Calculated volume per atom, lattice parameter c and density of crystals of the WC type

The table below lists the volume per atom, lattice parameter c and density of 7 crystals of the WC type. All values were calculated with MACE-MPA-0 using MACE 0.3.16.

```json
[
  {"crystal": "BN", "volume per atom (Å³)": 5.8, "c (Å)": 2.19, "density (g/cm³)": 3.58},
  {"crystal": "AlN", "volume per atom (Å³)": 9.1, "c (Å)": 2.60, "density (g/cm³)": 3.75},
  {"crystal": "GaN", "volume per atom (Å³)": 10.1, "c (Å)": 2.69, "density (g/cm³)": 6.85},
  {"crystal": "MnNi", "volume per atom (Å³)": 11.0, "c (Å)": 4.08, "density (g/cm³)": 8.60},
  {"crystal": "AlNi", "volume per atom (Å³)": 12.4, "c (Å)": 3.80, "density (g/cm³)": 5.72},
  {"crystal": "InN", "volume per atom (Å³)": 13.2, "c (Å)": 2.96, "density (g/cm³)": 8.09},
  {"crystal": "PtRu", "volume per atom (Å³)": 14.6, "c (Å)": 4.45, "density (g/cm³)": 16.80}
]
```

Among the crystals listed, PtRu has the largest volume per atom, at 14.6 Å³, whereas the smallest volume per atom, 5.8 Å³, belongs to BN. As a rule, though not without exceptions, the crystals with the larger lattice parameters c are also those with the larger volumes per atom. An exception is provided by MnNi and InN. The lattice parameter c is larger for MnNi, at 4.08 Å compared with 2.96 Å, yet the volume per atom of MnNi is smaller, at 11.0 Å³ compared with 13.2 Å³. In the series BN 5.8 Å³, AlN 9.1 Å³, GaN 10.1 Å³, InN 13.2 Å³, in which a single element is replaced by the next one down its group, the volume per atom rises at each step.